Carbon-doped crystals, distance to the site's neighbours and density of states near the Fermi level

Below are distance to the site's neighbours and density of states near the Fermi level for 13 carbon-doped crystals. The values were computed with r2SCAN+rVV10, using the unnamed plane-wave code.

<table>
<tr><th>crystal</th><th>crystal structure</th><th>defect</th><th>mean distance to neighbours (Å)</th><th>DOS within 0.4 eV of the Fermi level (states/eV per atom)</th></tr>
<tr><td>MgB2</td><td>P6/mmm</td><td>C-doped, cell of 72 atoms</td><td>1.6894</td><td>0.205</td></tr>
<tr><td>AlBP2</td><td>C2/m</td><td>C-doped, cell of 48 atoms</td><td>1.8491</td><td>0.067</td></tr>
<tr><td>Co3CuN</td><td>Pm-3m</td><td>C-doped, cell of 40 atoms</td><td>1.8554</td><td>0.519</td></tr>
<tr><td>W2N3</td><td>P6_3/mmc</td><td>C-doped, cell of 40 atoms</td><td>2.0258</td><td>0.355</td></tr>
<tr><td>Ni2B</td><td>I4/mcm</td><td>C-doped, cell of 24 atoms</td><td>2.1100</td><td>0.612</td></tr>
<tr><td>Fe5SiB2</td><td>I4/mcm</td><td>C-doped, cell of 32 atoms</td><td>2.1177</td><td>0.534</td></tr>
<tr><td>HfTi2N3</td><td>P2/m</td><td>C-doped, cell of 24 atoms</td><td>2.1413</td><td>0.376</td></tr>
<tr><td>WMoN2</td><td>P3m1</td><td>C-doped, cell of 32 atoms</td><td>2.1496</td><td>0.329</td></tr>
<tr><td>Fe2B</td><td>I4/mcm</td><td>C-doped, cell of 24 atoms</td><td>2.1647</td><td>0.458</td></tr>
<tr><td>Hf3ZnN</td><td>Cmcm</td><td>C-doped, cell of 30 atoms</td><td>2.2550</td><td>0.536</td></tr>
<tr><td>Hf5N4</td><td>R-3m</td><td>C-doped, cell of 36 atoms</td><td>2.2550</td><td>0.391</td></tr>
<tr><td>ZrN</td><td>rock salt</td><td>C-doped, cell of 32 atoms</td><td>2.2776</td><td>0.307</td></tr>
<tr><td>Ge2Sb2Te5</td><td>P-3m1</td><td>C-doped, cell of 36 atoms</td><td>2.2935</td><td>0.253</td></tr>
</table>

Distance to the site's neighbours and density of states near the Fermi level show no clear relation in this table.